For 6 crystals of space group P4/m that contain aluminium, the elastic constant C44, elastic constant C13, elastic constant C12 and lattice parameter c were calculated with PET-OMat-S in UPET 0.3.1, and the results are collected in the following table.

```
crystal   C44 (GPa)  C13 (GPa)  C12 (GPa)  c (Å)
Ta2Al3          101        100      91.18  4.157
Al5Rh4Ru        111        115     119.69  3.005
Al5CoRh4        111        137     113.46  2.980
Al5NiRh4        108        139     130.39  2.973
Al5Rh4Ir        110        146     123.66  3.002
Al5PtRh4        102        165     104.83  3.169
```

The values of the lattice parameter c extend from 2.973 Å, obtained for Al5NiRh4, up to 4.157 Å, obtained for Ta2Al3. As a rule, though not without exceptions, the crystals with the higher elastic constants C12 are those with the smaller lattice parameters c. The tendency does not hold for Al5Rh4Ru and Al5CoRh4. Here Al5Rh4Ru has the higher elastic constant C12 (119.69 GPa, against 113.46 GPa for Al5CoRh4), but its lattice parameter c, 3.005 Å, is larger than the 2.980 Å found for Al5CoRh4.